Crystals that contain fluorine: density and elastic constant C12

We calculated the density and elastic constant C12 of 9 crystals that contain fluorine with PW91. The runs were done in SIESTA. The table shows the results. The calculations do not give the mean atomic mass. The formula does. PW91 usually gives volumes slightly larger than measured. So its densities are slightly too low.

\begin{tabular}{lrrrr}
\hline
crystal & structure & mean atomic mass (u) & density (g/cm³) & C12 (GPa) \\
\hline
KF & rock salt & 29 & 2.446 & 13 \\
GaH2F & P4/mmm & 23 & 3.137 & 11 \\
InH2F & P4/mmm & 34 & 3.565 & 11 \\
RbF & rock salt & 52 & 3.718 & 15 \\
LiZnAlF6 & P312 & 24 & 3.754 & 56 \\
CsCaF3 & cubic perovskite & 46 & 4.014 & 26 \\
CsF & rock salt & 76 & 4.545 & 15 \\
Cs2NaInF6 & Fm-3m & 52 & 4.664 & 25 \\
CsHgF3 & cubic perovskite & 78 & 6.467 & 34 \\
\hline
\end{tabular}

Compare RbF (density 3.718 g/cm³) with LiZnAlF6 (density 3.754 g/cm³). The density is nearly the same. The elastic constant C12 is not: 15 GPa against 56 GPa. The density and the elastic constant C12 tend to rise together. A higher density mostly goes with a higher elastic constant C12. Compare Cs2NaInF6 and LiZnAlF6. Cs2NaInF6 has a higher density, 4.664 g/cm³ against 3.754 g/cm³. Yet its elastic constant C12 is lower, 25 GPa against 56 GPa.